# Transverse speed of sound, elastic constant C11 and density of crystals of three elements

The table below covers 12 crystals of three elements. The transverse speed of sound, elastic constant C11 and density in it were calculated with PET-OMat-S, using UPET.

```
crystal   structure  transverse speed of sound (km/s)  C11 (GPa)  density (g/cm³)
LiYTe2          R3m                             1.034       32.4              3.9
TaCu3Se4      I-42m                             1.623       80.4              6.4
Ga4B3Sb7        R3m                             2.458      100.8              5.6
Mg6Sb3As       R-3m                             2.492       66.5              3.5
TaReW2        F-43m                             2.699      483.8             18.7
NiAgRu2        R-3m                             2.785      367.7             10.9
CrFePt2      P4/mmm                             2.988      270.2             15.5
Zr5SnN8       F-43m                             3.695      264.9              5.9
VFeO3           R32                             3.737      284.2              4.8
ReMoO6         P4mm                             3.917      345.3              5.7
Ga6InN7        R-3m                             4.040      383.1              7.3
TiAl10W        P312                             4.166      187.2              4.4
```

Among these crystals, TaReW2 has the highest density, 18.7 g/cm³, while Mg6Sb3As has the lowest, 3.5 g/cm³. Now compare density with elastic constant C11: crystals with a higher density mostly have a higher elastic constant C11 too. If you compare TaCu3Se4 with VFeO3, it goes against the trend. TaCu3Se4 has the higher density (6.4 g/cm³ against 4.8 g/cm³), and still its elastic constant C11 (80.4 GPa) is lower than that of VFeO3 (284.2 GPa). Compare Ga4B3Sb7 and ReMoO6. Their density is nearly the same, 5.6 g/cm³ and 5.7 g/cm³, but their elastic constant C11 differs clearly, 100.8 GPa against 345.3 GPa.